**Calculated minimum optical phonon frequency and density of crystals of space group I-42m**

For 9 crystals of space group I-42m, the minimum optical phonon frequency and density below were computed with PET-MAD-S 1.6 using UPET. The mean atomic mass is not a calculated result but follows from the formula.

```
crystal     min. optical phonon at Γ (cm⁻¹)  density (g/cm³)  mean atomic mass (u)
HfZnAu2S4                             -51.1            7.166                    96
MgAu2GeSe4                            -38.1            6.618                   101
Au3AsSe4                              -28.4            8.006                   123
TiCu2HgTe4                             35.9            6.335                   111
Cu2HgSbS4                              45.9            5.475                    72
HfZnCu2Se4                             46.4            6.241                    86
BeAg2SnS4                              51.7            4.628                    59
NaCu2SbS4                              71.4            3.837                    50
TiZnCu2S4                              72.7            4.065                    46
```

Of all entries, TiZnCu2S4 has the highest minimum optical phonon frequency, at 72.7 cm⁻¹, while HfZnAu2S4 has the lowest, at -51.1 cm⁻¹. Where the density is higher, the minimum optical phonon frequency tends to be lower.

Au3AsSe4 goes against this: its density is higher than that of HfZnAu2S4 (8.006 g/cm³ against 7.166 g/cm³), yet its minimum optical phonon frequency is higher (-28.4 cm⁻¹ against -51.1 cm⁻¹). The 3 crystals that contain gold average -39.2 cm⁻¹ in minimum optical phonon frequency, the others 54.0 cm⁻¹.

In the phonon table, negative values mark imaginary frequencies, and any such value means the structure is unstable in this form.